In the following table, 9 sheets that contain selenium are compared by their mean nearest-neighbour distance, layer spacing and band gap, as calculated with optB86b-vdW in VASP 6.6.1.

```
crystal                   form  mean nearest-neighbour distance (Å)  layer spacing (Å)  band gap (eV)
InSe      parallel, Se over Se                                 2.67             9.1682            1.2
WSe2                  3 layers                                 2.54             6.5626            1.2
HfTeSe                3 layers                                 2.74             6.4925            0.0
TaSe2                 4 layers                                 2.61             6.3534            0.0
TiSnSe3S              2 layers                                 2.55             6.1063            0.0
GeSe2                 2 layers                                 2.59             6.0222            0.0
SnSeS       parallel, S over S                                 2.65             6.0033            0.7
SiSeS                 2 layers                                 2.39             5.9875            0.5
SnSe                  3 layers                                 2.76             5.7879            0.7
```

At 2.76 Å, SnSe has the largest mean nearest-neighbour distance in the table, and SiSeS, at 2.39 Å, has the smallest. No clear relation between the mean nearest-neighbour distance and the band gap is apparent in this table. In terms of mean nearest-neighbour distance, WSe2 (2.54 Å) and TiSnSe3S (2.55 Å) are almost indistinguishable. Their band gap, however, is 1.2 eV and 0.0 eV respectively.